# Computed band gap on the k-point mesh and formation energy of crystals that contain silicon

Using VASP 6.6.1 with PBE+U, we calculated the band gap on the k-point mesh and formation energy of 10 crystals that contain silicon, and the results are collected in the table. Zero stands for any gap under 0.1 eV.

| crystal | structure | gap on the k-point mesh (eV) | formation energy (eV/atom) |
|---|---|---|---|
| Eu2MgSi2B | Fddd | 0.00 | -0.23 |
| Gd2Si2O7 | C2/m | 4.55 | -3.63 |
| Eu2SiO4 | P2_1/c | 1.81 | -3.38 |
| GdFe4Si2 | P4_2/mnm | 0.00 | -0.42 |
| GdNiSi3 | P2/m | 0.00 | -0.67 |
| PrEuAg5Si | Cmcm | 0.00 | -0.25 |
| CaMn3Si4O12 | Im-3 | 3.41 | -2.72 |
| MnCu2SiO5 | P4/nmm | 0.00 | -1.83 |
| SrCrSi3O9 | Cc | 1.15 | -3.03 |
| Gd2Ga6AuSi4 | R-3m | 0.00 | -0.27 |

- Sorting by band gap on the k-point mesh shows a tendency: the larger the band gap on the k-point mesh, the lower the formation energy, with some departures.
- For CaMn3Si4O12 (band gap on the k-point mesh 3.41 eV, formation energy -2.72 eV/atom) and Eu2SiO4 (band gap on the k-point mesh 1.81 eV, formation energy -3.38 eV/atom), the tendency fails: the larger band gap on the k-point mesh belongs to CaMn3Si4O12, yet its formation energy is higher.
- Among all entries, Eu2MgSi2B shows the highest formation energy (-0.23 eV/atom) and Gd2Si2O7 the lowest (-3.63 eV/atom).
- Crystals that contain oxygen, 5 in all, reach a mean formation energy of -2.92 eV/atom. The remaining ones come to -0.37 eV/atom.

Calculations like these say nothing about whether all the crystals can be made. Some of them exist only on paper.